For 8 crystals of space group P2/m, the table gives the volume per atom and density obtained from RPBE calculations in SIESTA. The column of mean atomic mass needs no calculation, since it follows from the formula.

| crystal | volume per atom (Å³) | mean atomic mass (u) | density (g/cm³) |
|---|---|---|---|
| SrCaAl4Si4 | 22.421 | 34.80 | 2.58 |
| Na2LiSc3S6 | 19.264 | 31.68 | 2.73 |
| VAlCu4O8 | 10.590 | 32.86 | 5.15 |
| BaSrZrHfO6 | 15.004 | 59.07 | 6.54 |
| LaAlAu3Si | 20.432 | 130.81 | 10.63 |
| LaAlAu3Ge | 21.327 | 138.24 | 10.76 |
| LaAlGaAu3 | 21.010 | 137.75 | 10.89 |
| ZrW2Mo | 17.484 | 138.71 | 13.17 |

The highest density in the table belongs to ZrW2Mo (13.17 g/cm³), the lowest to SrCaAl4Si4 (2.58 g/cm³). In general, a higher mean atomic mass goes with a higher density in this table. The tendency does not hold for SrCaAl4Si4 and Na2LiSc3S6. Of the two, SrCaAl4Si4 has the higher mean atomic mass (34.80 u against 31.68 u), while its density is lower: 2.58 g/cm³ against 2.73 g/cm³. Although its atoms are heavier, SrCaAl4Si4 is the less dense of the two because they take up more room, with a volume per atom of 22.421 Å³ against 19.264 Å³ for Na2LiSc3S6. The 3 crystals that contain gold have a mean density of 10.76 g/cm³, the others one of 6.03 g/cm³.